The table gives the maximum atomic spin moments calculated for 15 crystals that contain chromium. The calculations were performed with VASP 6.6.1 at the LAK level. Prior to these calculations, all structures were relaxed at the PBE level. The mean atomic mass is included for reference and is derived from the chemical formula rather than from the calculations.

```
crystal      structure  max. spin moment of an atom (μB)  mean atomic mass (u)
Ti4CrC5           R-3m                              2.10                    30
CrN             I4/mmm                              2.66                    33
NbCrO4            Cmmm                              2.84                    35
KCrCuN2          P-4m2                              2.59                    37
CrWO4             Cmmm                              2.83                    50
Zr2HfCrN4         P4mm                              3.14                    59
NbCrP             Pnma                              2.18                    59
HfNbCrN3          I4mm                              2.97                    61
TaCrN2             P-6                              2.08                    65
BaSrCrBiSe6      F-43m                              2.99                    96
VCrTe3             R-3                              3.45                    97
Cr2Te3             R-3                              3.42                    97
CrSb2             Pnn2                              3.16                    99
Cr5Te8           P-3m1                              3.37                    99
BaCrSb2         I4/mmm                              3.72                   108
```

The largest maximum atomic spin moment in the table is found for BaCrSb2 (3.72 μB), and the smallest for TaCrN2 (2.08 μB). A higher mean atomic mass is generally accompanied by a larger maximum atomic spin moment, although the trend is not strict. A deviation is observed for TaCrN2 compared with NbCrO4. Its mean atomic mass is higher (65 u against 35 u), but its maximum atomic spin moment (2.08 μB) is smaller than that of NbCrO4 (2.84 μB). The mean maximum atomic spin moment amounts to 3.41 μB for the 3 crystals that contain tellurium and to 2.77 μB for the others.